Lattice parameter a, formation energy and maximum zone-centre phonon frequency without LO shift of crystals of space group Pm-3n

The table below lists lattice parameter a, formation energy and maximum zone-centre phonon frequency without LO shift for 19 crystals of space group Pm-3n. These are calculated values, obtained with PET-OMat-S using UPET 0.3.1.

```
crystal   a (Å)  formation energy (eV/atom)  max. phonon at Γ, no LO shift (cm⁻¹)
Mn3Ga    4.5304                       -0.05                                 302.4
V3Si     4.7017                       -0.47                                 337.4
V3Au     4.8732                       -0.06                                 271.1
CoMo3    4.8762                        0.06                                 289.7
Mo3Si    4.9039                       -0.33                                 325.2
OsRe3    4.9442                        0.22                                 242.6
OsMo3    4.9866                       -0.02                                 272.5
PtMo3    5.0035                       -0.13                                 246.1
TiMo3    5.0429                        0.01                                 264.7
Ti3Ge    5.0454                       -0.41                                 313.2
MoGe3    5.0539                        0.25                                 289.2
Ta3Si    5.1299                       -0.27                                 248.2
TiGe3    5.1573                       -0.02                                 245.6
NbGe3    5.1649                        0.06                                 255.9
Ta3Ga    5.1985                       -0.09                                 211.8
Ta3Au    5.2344                       -0.06                                 219.6
Nb3Au    5.2431                       -0.10                                 234.8
Ga3Au    5.3141                       -0.04                                 207.1
In3Au    5.8144                       -0.04                                 181.6
```

On the whole, the lattice parameter a goes down as the maximum zone-centre phonon frequency without LO shift goes up: where the maximum zone-centre phonon frequency without LO shift is higher, the lattice parameter a is usually smaller. Ti3Ge goes against this. Its maximum zone-centre phonon frequency without LO shift is higher than that of V3Au (313.2 cm⁻¹ against 271.1 cm⁻¹), yet its lattice parameter a is larger (5.0454 Å against 4.8732 Å). Likewise, MoGe3 has a higher maximum zone-centre phonon frequency without LO shift than OsRe3 (289.2 cm⁻¹ and 242.6 cm⁻¹), while the lattice parameter a of MoGe3, 5.0539 Å, is larger than the 4.9442 Å found for OsRe3.